Outward shift of the neighbours, defect formation energy and maximum shift of a host atom across a set of point defects in crystals that contain cobalt

In SevenNet, with SevenNet-l3i5, the outward shift of the neighbours, defect formation energy and maximum shift of a host atom were calculated for 13 point defects in crystals that contain cobalt, and the table reports the results.

```json
[
  {"crystal": "Co2SiGe", "crystal structure": "P2_1", "defect": "Co vacancy (next to 6 Co, 3 Ge and 4 Si), cell of 31 atoms", "mean outward shift of neighbours (Å)": -0.035, "defect formation energy (eV)": 1.0, "max. shift of a host atom (Å)": 0.15},
  {"crystal": "ScZrCo4", "crystal structure": "F-43m", "defect": "Sc-on-Co antisite, cell of 24 atoms", "mean outward shift of neighbours (Å)": 0.059, "defect formation energy (eV)": 1.3, "max. shift of a host atom (Å)": 0.13},
  {"crystal": "Al9Co7", "crystal structure": "Pm-3m", "defect": "Co-on-Al antisite (next to 8 Al and 6 Co), cell of 32 atoms", "mean outward shift of neighbours (Å)": -0.033, "defect formation energy (eV)": -2.5, "max. shift of a host atom (Å)": 0.11},
  {"crystal": "CoGe", "crystal structure": "P2_13", "defect": "Ge vacancy, cell of 31 atoms", "mean outward shift of neighbours (Å)": -0.034, "defect formation energy (eV)": 0.8, "max. shift of a host atom (Å)": 0.18},
  {"crystal": "FeCo", "crystal structure": "CsCl type", "defect": "Co vacancy, cell of 31 atoms", "mean outward shift of neighbours (Å)": -0.157, "defect formation energy (eV)": 1.2, "max. shift of a host atom (Å)": 0.17},
  {"crystal": "TiCoNiSi6", "crystal structure": "P3m1", "defect": "Co-on-Ni antisite, cell of 36 atoms", "mean outward shift of neighbours (Å)": -0.018, "defect formation energy (eV)": -0.1, "max. shift of a host atom (Å)": 0.03},
  {"crystal": "CoNiSi4", "crystal structure": "C2/m", "defect": "Ni-on-Si antisite (next to 1 Co and 3 Ni), cell of 36 atoms", "mean outward shift of neighbours (Å)": 0.140, "defect formation energy (eV)": 0.0, "max. shift of a host atom (Å)": 0.16},
  {"crystal": "FeCoSi4", "crystal structure": "R-3m", "defect": "Fe vacancy, cell of 23 atoms", "mean outward shift of neighbours (Å)": -0.047, "defect formation energy (eV)": 1.4, "max. shift of a host atom (Å)": 0.05},
  {"crystal": "Fe7Co", "crystal structure": "Im-3m", "defect": "Fe-on-Co antisite, cell of 32 atoms", "mean outward shift of neighbours (Å)": 0.004, "defect formation energy (eV)": 0.1, "max. shift of a host atom (Å)": 0.02},
  {"crystal": "ScTiCo4", "crystal structure": "F-43m", "defect": "Ti vacancy, cell of 23 atoms", "mean outward shift of neighbours (Å)": -0.004, "defect formation energy (eV)": 2.2, "max. shift of a host atom (Å)": 0.33},
  {"crystal": "Fe3Co2", "crystal structure": "I4/mmm", "defect": "Fe vacancy (next to 4 Co and 4 Fe), cell of 24 atoms", "mean outward shift of neighbours (Å)": -0.082, "defect formation energy (eV)": 2.3, "max. shift of a host atom (Å)": 0.08},
  {"crystal": "Al2CoRu", "crystal structure": "P4/mmm", "defect": "Al-on-Ru antisite, cell of 32 atoms", "mean outward shift of neighbours (Å)": 0.096, "defect formation energy (eV)": 0.7, "max. shift of a host atom (Å)": 0.12},
  {"crystal": "Co3NiSi8", "crystal structure": "Pm-3m", "defect": "Si vacancy, cell of 23 atoms", "mean outward shift of neighbours (Å)": 0.016, "defect formation energy (eV)": 1.6, "max. shift of a host atom (Å)": 0.06}
]
```

No clear link between the maximum shift of a host atom and the defect formation energy appears among these crystals.